Point defects in crystals that contain barium and their calculated defect formation energy and outward shift of the neighbours

For 17 point defects in crystals that contain barium, the defect formation energy and outward shift of the neighbours were calculated with PET-OMat-S, using UPET 0.3.1. The results are given in the table below.

\begin{tabular}{lrrrr}
\hline
crystal & crystal structure & defect & defect formation energy (eV) & mean outward shift of neighbours (Å) \\
\hline
Ba2GaSnP & P2\_1/m & Ga vacancy, cell of 29 atoms & 1.1 & -1.918 \\
BaAlGe & P-6m2 & Ge vacancy, cell of 23 atoms & 2.3 & -0.092 \\
Ba2LaSbO6 & R-3 & Sb-on-La antisite, cell of 40 atoms & 6.0 & -0.071 \\
Ba4In2Te2S5 & P4/mbm & S-on-Te antisite, cell of 26 atoms & -0.3 & -0.071 \\
BaTi2As2O & P4/mmm & Ti-on-As antisite, cell of 24 atoms & 4.5 & -0.042 \\
BaCuRuAs2 & I-4m2 & Ru-on-Cu antisite, cell of 25 atoms & -1.0 & -0.029 \\
BaB6 & Pm-3m & Ba vacancy, cell of 27 atoms & 2.0 & -0.014 \\
BaSrZrHfO6 & P4/mmm & Hf-on-Zr antisite, cell of 40 atoms & -0.5 & -0.013 \\
Ba3Hf2SnO9 & P-3m1 & Ba vacancy (site 2 of 2), cell of 29 atoms & 8.3 & 0.036 \\
Ba3Sr3GaBiO2 & P-4m2 & Ba vacancy (14-fold site), cell of 29 atoms & 0.4 & 0.049 \\
Ba3ZrTi2O9 & Amm2 & Ba vacancy (site 1 of 2), cell of 29 atoms & 8.3 & 0.053 \\
BaZrS3 & Pnma & Ba vacancy, cell of 39 atoms & 6.4 & 0.059 \\
Ba3ZrSn2O9 & P4/mmm & Sn vacancy, cell of 29 atoms & 10.1 & 0.088 \\
BaAlBO3F2 & P-62c & Ba vacancy, cell of 47 atoms & 10.6 & 0.123 \\
BaTe & CsCl type & Te vacancy, cell of 31 atoms & -0.1 & 0.163 \\
Ba2CuSeO2 & P4/mmm & Cu vacancy, cell of 23 atoms & 0.6 & 0.193 \\
BaHfS3 & I4/mcm & S vacancy (6-fold site), cell of 29 atoms & 3.0 & 0.271 \\
\hline
\end{tabular}

The highest defect formation energy in the table belongs to the Ba vacancy in BaAlBO3F2, at 10.6 eV, and the lowest to the Ru-on-Cu antisite in BaCuRuAs2, at -1.0 eV. In this set of crystals, the outward shift of the neighbours does not follow the defect formation energy in any recognizable way. Among the crystals listed, 9 contain oxygen. Their mean defect formation energy is 5.4 eV, compared with 1.7 eV for the rest.

The defects are neutral, and their energies refer to atoms exchanged with the pure elements.